Below you find the density and mean nearest-neighbour distance of 12 crystals of space group P4/nmm. None of these values were measured. They were calculated with r2SCAN+D3(BJ) in VASP 6.6.1. The column with the mean atomic mass needs no calculation. You can get it from the formula alone.

```
crystal   density (g/cm³)  mean nearest-neighbour distance (Å)  mean atomic mass (u)
BiIO                 7.92                                2.685                 117.3
BiClO                7.79                                2.558                  86.8
LaCuSeO              6.95                                2.431                  74.4
BaO                  6.39                                2.579                  76.7
CuSnO2               6.32                                2.006                  53.6
ZrSiTe               6.12                                2.775                  82.3
CuI                  6.08                                2.640                  95.2
CuBr                 5.63                                2.493                  71.7
SrSbSe2F             5.40                                2.587                  77.3
SrSnBr4              4.64                                2.941                  87.7
PI5                  4.61                                2.597                 110.9
PBr5                 3.74                                2.259                  71.7
```

There is a tendency in the table. Crystals with a higher mean atomic mass generally show a larger mean nearest-neighbour distance. It holds for most crystals, but not necessarily for all. Take PI5 and ZrSiTe as a counterexample. Their mean atomic mass values are 110.9 u and 82.3 u. Their mean nearest-neighbour distance values are 2.597 Å and 2.775 Å. So PI5 has the higher mean atomic mass, but its mean nearest-neighbour distance is smaller.